## Computed minimum optical phonon frequency, Debye temperature and Poisson's ratio across crystals of space group Fmm2

Calculations with MACE-MPA-0, carried out in MACE 0.3.16, give the minimum optical phonon frequency, Debye temperature and Poisson's ratio of the 11 crystals of space group Fmm2 listed below.

\begin{tabular}{lrrr}
\hline
crystal & min. optical phonon at Γ (cm⁻¹) & elastic Debye temperature (K) & Poisson's ratio \\
\hline
Zr3MoSi2 & 35 & 432 & 0.2639 \\
AlGaIn2Sb2As2 & 57 & 226 & 0.3044 \\
V3MoSi2 & 58 & 505 & 0.3103 \\
CoNi2PtB2 & 82 & 375 & 0.3869 \\
MnFe2CoB2 & 84 & 690 & 0.1706 \\
W5Si7Ge3 & 91 & 553 & 0.2279 \\
TaNb7C8 & 92 & 471 & 0.3843 \\
Ta5V3N8 & 104 & 510 & 0.3185 \\
W3Si4Ge2 & 112 & 548 & 0.2261 \\
Mo3Si4Ge2 & 147 & 641 & 0.2016 \\
TaNb7N8 & 156 & 665 & 0.3109 \\
\hline
\end{tabular}

On the whole, a higher Debye temperature goes with a higher minimum optical phonon frequency in this table. For MnFe2CoB2 and W3Si4Ge2 the tendency does not hold. With 690 K, the Debye temperature of MnFe2CoB2 is higher than the 548 K of W3Si4Ge2, yet its minimum optical phonon frequency, 84 cm⁻¹, is lower than 112 cm⁻¹. In the comparison of W5Si7Ge3 with Ta5V3N8, the tendency is broken once more. Here W5Si7Ge3 has the higher Debye temperature of the two, at 553 K against 510 K, whereas its minimum optical phonon frequency of 91 cm⁻¹ is lower than the 104 cm⁻¹ of Ta5V3N8. Some of these crystals exist only on paper, and calculations like these do not show which of them can be made.